We calculated the band gaps of 11 crystals of space group I-4m2. The calculations used WC and were run in GPAW 26.7.0. Before these calculations, the structures had been relaxed with PBEsol. The calculations do not give the mean atomic mass. It is derived from the formula of each crystal.

<table>
<tr><th>crystal</th><th>band gap (eV)</th><th>mean atomic mass (u)</th></tr>
<tr><td>PbSb2Te4</td><td>0.00</td><td>137.3</td></tr>
<tr><td>SnSb2Te4</td><td>0.00</td><td>124.7</td></tr>
<tr><td>GeSb2Te4</td><td>0.00</td><td>118.1</td></tr>
<tr><td>ZnCd2Te2Se</td><td>0.57</td><td>104.1</td></tr>
<tr><td>AlIn2Sb3</td><td>0.22</td><td>103.7</td></tr>
<tr><td>AlGa2Sb3</td><td>0.37</td><td>88.6</td></tr>
<tr><td>Ga2AgAsSe2</td><td>0.00</td><td>80.0</td></tr>
<tr><td>AlGa2As3</td><td>0.83</td><td>65.2</td></tr>
<tr><td>HfGeO4</td><td>3.00</td><td>52.5</td></tr>
<tr><td>ScTaO4</td><td>2.68</td><td>48.3</td></tr>
<tr><td>Si2Ge</td><td>0.44</td><td>42.9</td></tr>
</table>

Crystals with a larger band gap mostly have a lower mean atomic mass. Compare ZnCd2Te2Se with Ga2AgAsSe2. The band gap is 0.57 eV for ZnCd2Te2Se and 0.00 eV for Ga2AgAsSe2. The mean atomic mass is 104.1 u for ZnCd2Te2Se and 80.0 u for Ga2AgAsSe2, so it is higher for the crystal with the larger band gap. The 5 crystals that contain antimony have a mean band gap of 0.12 eV. The others have a mean of 1.25 eV.